Crystals of three elements, computed mean nearest-neighbour distance, density of states near the Fermi level, density and formation energy

The following table contains the mean nearest-neighbour distance, density of states near the Fermi level, density and formation energy of 10 crystals of three elements. All values are calculated, using PBEsol in VASP.

```
crystal,mean nearest-neighbour distance (Å),DOS within 0.2 eV of the Fermi level (states/eV per atom),density (g/cm³),formation energy (eV/atom)
Al4SiPb (R3m),2.6660,0.421,4.64,0.2602
MgNi2Si (P6_3/mmc),2.3823,0.534,5.39,-0.4807
TaSF2 (P4/mmm),2.1021,0.443,5.45,-2.0112
NbWS4 (Cmmm),2.3797,0.623,5.95,-0.7085
NaZnBi (P4/nmm),2.9847,0.161,6.48,-0.1853
Ge5Sn2Pb3 (I-4m2),2.6901,0.138,6.69,0.1908
AuBiTe4 (P2/m),2.8296,0.390,8.42,-0.0851
HfNb4N5 (C2/m),2.1730,0.393,9.64,-1.3849
Ta3NiSi4 (Pm),2.4019,0.438,10.29,-0.4046
IrMoGe (P4/nmm),2.5657,0.843,12.97,-0.0658
```

The table does not suggest any clear connection between the density and the mean nearest-neighbour distance. The density ranges from 4.64 g/cm³ for Al4SiPb to 12.97 g/cm³ for IrMoGe.